**Calculated band gaps of crystals that contain selenium**

For this exercise I calculated the band gaps of 13 crystals that contain selenium with mBJ, running VASP, and collected the results in the table below. The crystal structures come from an earlier relaxation with PBE. The mean atomic mass column is taken from the formula, not from the calculations.

```
crystal       structure  band gap (eV)  mean atomic mass (u)
Na4SeSO8           F222           6.55                  23.6
Mg4Te3Se             Cm           3.08                  69.9
NaYbSe2            R-3m           2.99                  88.5
Cd2TeSe            P3m1           1.36                 107.8
Mg2Hg3SeS4          R3m           1.35                  85.8
Sn2Pb4TeSeS4       Amm2           1.29                 116.8
Cs2NiPd2Se4        Fmmm           1.23                  94.8
MgHgTeSe           Pmm2           1.16                 107.9
MgHgSe2             R3m           1.10                  95.7
PtSnSe            P2_13           0.52                 130.9
Hg3SeS2            P3m1           0.24                 124.1
Sn2TeSe            R-3m           0.15                 111.0
PdSnSe            P2_13           0.00                 101.4
```

Of all entries, Na4SeSO8 has the largest band gap, at 6.55 eV, and PdSnSe the smallest, at 0.00 eV. On the whole, mean atomic mass falls as band gap rises in this table, though not in every case. Among the exceptions I count Sn2Pb4TeSeS4 and PdSnSe. Here the crystal with the larger band gap, Sn2Pb4TeSeS4 (1.29 eV against 0.00 eV), has the higher mean atomic mass (116.8 u against 101.4 u). A mean band gap of 0.49 eV holds for the 4 crystals that contain tin, and one of 2.12 eV for all others.